### Computed Fermi velocity and mean nearest-neighbour distance in crystals of space group C2/m

For 13 crystals of space group C2/m, the Fermi velocity and mean nearest-neighbour distance were calculated with PBEsol in Quantum ESPRESSO 7.5, and the results are collected in the table.

```
crystal,mean Fermi velocity (×10⁵ m/s),mean nearest-neighbour distance (Å)
AuSe,5.26,2.4659
Pd2RhIr,3.42,2.7002
BaSb2,4.86,3.1794
NiPtRu2,3.06,2.5863
AgPt2Ir,2.75,2.7191
Au,12.60,2.8221
Au3Pt,7.53,2.8281
AgIrRu2,3.00,2.6439
Al3Ni,6.56,2.5660
V2H,3.47,1.7749
Al3Cu,11.32,2.6477
CoPd,2.80,2.5032
Cu3Pt,6.71,2.5396
```

In this table, the Fermi velocity and the mean nearest-neighbour distance show no clear relation to each other. The Fermi velocity does not settle the mean nearest-neighbour distance, as Pd2RhIr and V2H show. Their Fermi velocity is close (3.42 ×10⁵ m/s against 3.47 ×10⁵ m/s), while their mean nearest-neighbour distance is 2.7002 Å against 1.7749 Å.